## Crystals of space group P6_3: calculated formation energy and band gap

We calculated the formation energy and band gap of 9 crystals of space group P6_3 with PBEsol in GPAW. The results are collected in the table below. Only the mean atomic mass does not come from the calculations. It is computed from the formula.

```
crystal   mean atomic mass (u)  formation energy (eV/atom)  band gap (eV)
Y3GaCdS7                  56.1                     -1.5764          2.070
SiGeO4                    27.5                     -2.1591          4.144
KNaBeF4                   21.0                     -2.9800          6.236
Y3AlCdS7                  52.5                     -1.6615          2.126
SnSiO4                    35.1                     -2.0313          3.078
SiCO4                     17.3                     -1.8050          6.052
RbNaBeF4                  27.6                     -2.9867          6.261
NaBeAgF4                  30.8                     -2.3423          2.438
CsNaBeF4                  34.4                     -3.0005          6.364
```

Among these crystals, the formation energy ranges from -3.0005 eV/atom for CsNaBeF4 to -1.5764 eV/atom for Y3GaCdS7. The formation energy and the band gap tend to move in opposite directions: a higher formation energy usually goes with a smaller band gap. Compare SiCO4 and NaBeAgF4. SiCO4 has the higher formation energy, -1.8050 eV/atom against -2.3423 eV/atom. Its band gap, however, is larger: 6.052 eV against 2.438 eV. The series KNaBeF4 -2.9800 eV/atom, RbNaBeF4 -2.9867 eV/atom, CsNaBeF4 -3.0005 eV/atom differs in one element only, which moves down a group of the periodic table. Along the series the formation energy decreases at every step.